For 13 films that contain tellurium, the band gap, electron affinity and ionisation energy were calculated with HSE06@PBE, using GPAW, and the results are collected in the table. Structural relaxation was not part of these runs. It had been done before, with PBE.

```
crystal	crystal structure	film	band gap (eV)	electron affinity (eV)	ionisation energy (eV)
Cd3Hg3Te2S4(11-20)	–	7 Å, S at the surface	1.1	4.9	6.03
Ga2Te3(010)	Cc	6.4 Å	1.2	4.2	5.41
GeSnTeS(010)	Cm	8.4 Å	1.3	3.7	5.03
HgTe(10-10)	P3_221	17.8 Å	1.3	4.1	5.40
CsKTe3(110)	Cmc2_1	6.9 Å	1.8	2.9	4.77
ZnCdTeSe(11-20)	R3m	6.6 Å	2.3	3.7	6.00
Cd4Te3Se(010)	Cm	6.9 Å	2.3	3.7	6.00
Zn2CdTe3(11-20)	P3m1	6.7 Å	2.3	3.4	5.77
LiInTe2(110)	I-42d	4.6 Å	2.4	3.6	6.01
CdPbTeS(11-20)	R3m	8.5 Å	2.4	3.3	5.69
Zn2TeSe(11-20)	R3m	8.4 Å	2.5	3.5	6.00
KNaTe(001)	Pnma	4.7 Å	2.5	1.2	3.69
ZnTe(110)	zinc blende	8.7 Å	2.5	3.2	5.73
```

Of all crystals in the table, Cd3Hg3Te2S4(11-20) has the largest electron affinity, at 4.9 eV, and KNaTe(001) the smallest, at 1.2 eV. In most pairs of crystals, the one with the larger band gap has the smaller electron affinity. Compare LiInTe2(110) with CsKTe3(110): although LiInTe2(110) has the larger band gap, 2.4 eV as opposed to 1.8 eV, its electron affinity (3.6 eV) is larger than that of CsKTe3(110) (2.9 eV).